# Data for gallium-doped crystals: calculated distance to the site's neighbours and change in volume per atom

The table below lists the distance to the site's neighbours and change in volume per atom of 14 gallium-doped crystals. All values were calculated with PET-OMAD-S+D3(BJ) in UPET 0.3.1.

| crystal | crystal structure | defect | mean distance to neighbours (Å) | change in volume (%) |
|---|---|---|---|---|
| GeSn3O8 | Pmmm | Ga-doped, cell of 24 atoms | 1.96 | -2.2 |
| Mg2ZnCdO4 | Amm2 | Ga-doped, cell of 32 atoms | 1.87 | -1.9 |
| In2AsP | Pm | Ga-doped, cell of 24 atoms | 2.42 | -1.8 |
| In5As4P | R3m | Ga-doped, cell of 30 atoms | 2.45 | -1.4 |
| Hg2TeSe | R3m | Ga-doped, cell of 28 atoms | 2.50 | -1.4 |
| Mg2C | antifluorite | Ga-doped, cell of 24 atoms | 2.25 | -1.2 |
| AlP | zinc blende | Ga-doped, cell of 32 atoms | 2.34 | -0.1 |
| Ru4Si3Ge | R3 | Ga-doped, cell of 32 atoms | 2.69 | -0.1 |
| Al4Se3S | R3m | Ga-doped, cell of 32 atoms | 2.46 | -0.1 |
| Si7Ge6C | R3 | Ga-doped, cell of 28 atoms | 2.38 | 0.3 |
| GeC | P3m1 | Ga-doped, cell of 30 atoms | 2.01 | 0.5 |
| Cu2ZnSnS4 | I-42m | Ga-doped, cell of 32 atoms | 2.29 | 0.5 |
| ZnCd3Se4 | P-43m | Ga-doped, cell of 32 atoms | 2.42 | 0.7 |
| Cu2ZnSnSe4 | I-4 | Ga-doped, cell of 32 atoms | 2.43 | 2.4 |

Among these crystals the distance to the site's neighbours is largest for Ga-doped Ru4Si3Ge and smallest for Ga-doped Mg2ZnCdO4, with values of 2.69 Å and 1.87 Å. The distance to the site's neighbours does not follow the change in volume per atom in any clear way across the crystals listed.